**Worked example: bulk modulus, mean nearest-neighbour distance and minimum optical phonon frequency for crystals of space group I-4m2**

Below are 10 crystals of space group I-4m2. Their bulk modulus, mean nearest-neighbour distance and minimum optical phonon frequency were computed at the SevenNet-0 level with SevenNet 0.13.0. One column is not a calculated result. The mean atomic mass follows from the formula of each crystal.

| crystal | mean atomic mass (u) | bulk modulus (GPa) | mean nearest-neighbour distance (Å) | min. optical phonon at Γ (cm⁻¹) |
|---|---|---|---|---|
| HfTiCN | 63.1 | 267.13 | 2.188 | 132.58 |
| TiMoC | 51.9 | 198.38 | 2.078 | 131.88 |
| TiAl2Ag | 52.4 | 90.83 | 2.762 | 111.45 |
| LaGdP2O8 | 40.5 | 115.62 | 1.705 | 111.09 |
| CaMnIrP2 | 69.8 | 123.22 | 2.489 | 109.84 |
| HfNiRuSi2 | 78.9 | 185.89 | 2.448 | 99.18 |
| Si2Ge3Sn | 65.5 | 57.50 | 2.470 | 63.02 |
| AlIn6As7 | 88.6 | 44.27 | 2.640 | 28.48 |
| TaSi4Ge5 | 65.6 | 89.80 | 2.424 | 27.54 |
| GaIn4Bi3As2 | 130.6 | 36.57 | 2.781 | 27.27 |

Compare any two crystals in the table. In most cases, the one with the higher minimum optical phonon frequency also has the higher bulk modulus. An example against the trend is TiAl2Ag compared with HfNiRuSi2. With 111.45 cm⁻¹ against 99.18 cm⁻¹, TiAl2Ag has the higher minimum optical phonon frequency. Its bulk modulus, however, is lower: 90.83 GPa against 185.89 GPa.

The mean bulk modulus depends on the group. It is 185.45 GPa for the 3 crystals that contain titanium. It is 93.27 GPa for those that do not. Of all the crystals, HfTiCN has the highest bulk modulus, with 267.13 GPa. At the other end stands GaIn4Bi3As2, with 36.57 GPa.